### Crystals of space group I4/mcm: volume per atom and basal-plane phonon-limited resistivity at 300 K

The table below lists the volume per atom and basal-plane phonon-limited resistivity at 300 K of 8 crystals of space group I4/mcm, all calculated with PBEsol in the unnamed code.

```
crystal  volume per atom (Å³)  basal-plane phonon-limited resistivity at 300 K (μΩ cm)
VSb2                     19.5                                                    65.38
TaSb2                    21.5                                                    40.71
Al5Rh                    16.3                                                    35.73
Hf2Si                    18.2                                                    34.09
Al5Ni                    15.5                                                    16.12
Al5Cu                    16.1                                                    11.47
In2Ag                    21.8                                                     9.78
In2Co                    18.3                                                     9.15
```

Sorting by basal-plane phonon-limited resistivity at 300 K doesn't put the volume per atom values in any recognisable order for this table. If you take the 3 entries that contain aluminium, their volume per atom averages 16.0 Å³. For the others the average is 19.9 Å³.